# Crystals that contain platinum: density of states near the Fermi level and Fermi velocity

I ran 16 crystals that contain platinum through PySCF at the PBE level. The table gives their density of states near the Fermi level and Fermi velocity. The structures were relaxed first, with PBEsol. These calculations used them as they were. The mean atomic mass isn't a calculated result. It follows from the formula.

```
crystal                DOS within 0.2 eV of the Fermi level (states/eV per atom)  mean atomic mass (u)  mean Fermi velocity (×10⁵ m/s)
DyPtBi (half-Heusler)                                                       2.43                 188.9                             0.3
Ti2AlPt (P4/mmm)                                                            1.13                  79.4                             3.1
PtRu3 (Cu3Au type)                                                          0.99                 124.6                             6.2
CoPt (WC type)                                                              0.93                 127.0                             3.9
AgPt3 (Cu3Au type)                                                          0.91                 173.3                             4.3
FePd2Pt (Heusler)                                                           0.79                 115.9                             3.1
MnPt3 (Cu3Au type)                                                          0.75                 160.0                             4.2
InPt3 (Cu3Au type)                                                          0.74                 175.0                             3.9
YPt3 (Cu3Au type)                                                           0.67                 168.5                             4.1
GdPt3 (Cu3Au type)                                                          0.66                 185.6                             4.1
MnFeNiPt (P4mm)                                                             0.66                  91.1                             4.0
NiPtSi (half-Heusler)                                                       0.61                  94.0                             6.6
LiPt3 (Cu3Au type)                                                          0.57                 148.0                             5.2
PtSn2 (fluorite)                                                            0.34                 144.2                             8.8
Pt2Si (I4/mmm)                                                              0.25                 139.4                            10.4
Pt2SiGe (P4mm)                                                              0.16                 122.7                             7.9
```

DyPtBi has the lowest Fermi velocity here, 0.3 ×10⁵ m/s. At the other end is Pt2Si, with 10.4 ×10⁵ m/s. There is a rough inverse trend. A higher density of states near the Fermi level mostly comes with a lower Fermi velocity. It doesn't hold for every pair. PtRu3 has a density of states near the Fermi level of 0.99 states/eV per atom and MnFeNiPt one of 0.66 states/eV per atom. Still, the Fermi velocity of PtRu3 (6.2 ×10⁵ m/s) is higher than that of MnFeNiPt (4.0 ×10⁵ m/s). Another case is AgPt3 against InPt3. With 0.91 states/eV per atom against 0.74 states/eV per atom, AgPt3 has the higher density of states near the Fermi level. Even so, its Fermi velocity is higher: 4.3 ×10⁵ m/s for AgPt3 and 3.9 ×10⁵ m/s for InPt3. The mean Fermi velocity is 8.3 ×10⁵ m/s for the 3 crystals that contain silicon. For all others it is 4.2 ×10⁵ m/s.